**Results for crystals with the half-Heusler structure that contain gold: Poisson's ratio, shear modulus and mean nearest-neighbour distance**

For 11 crystals with the half-Heusler structure that contain gold, the Poisson's ratio, shear modulus and mean nearest-neighbour distance were calculated with MACE-MPA-0, using MACE. The results are given in the table below.

| crystal | Poisson's ratio | shear modulus (GPa) | mean nearest-neighbour distance (Å) |
|---|---|---|---|
| YAuSn | 0.308 | 37.2 | 2.923 |
| LuAuSn | 0.311 | 41.0 | 2.875 |
| ScAuSn | 0.315 | 34.7 | 2.829 |
| GdAuSn | 0.316 | 36.4 | 2.939 |
| MgAlAu | 0.341 | 23.6 | 2.702 |
| YAlAu | 0.353 | 20.8 | 2.879 |
| ScAlAu | 0.360 | 21.1 | 2.745 |
| AlGaAu | 0.360 | 26.7 | 2.647 |
| ErAlAu | 0.372 | 19.1 | 2.852 |
| ZnAlAu | 0.408 | 16.9 | 2.632 |
| ZnGaAu | 0.450 | 7.3 | 2.658 |

In most cases, a larger mean nearest-neighbour distance goes together with a lower Poisson's ratio. Comparing YAlAu with ScAuSn shows an exception. The mean nearest-neighbour distance of YAlAu is larger (2.879 Å against 2.829 Å), while its Poisson's ratio is higher (0.353 against 0.315). At the upper end of the mean nearest-neighbour distance values is GdAuSn, with 2.939 Å. At the lower end is ZnAlAu, with 2.632 Å.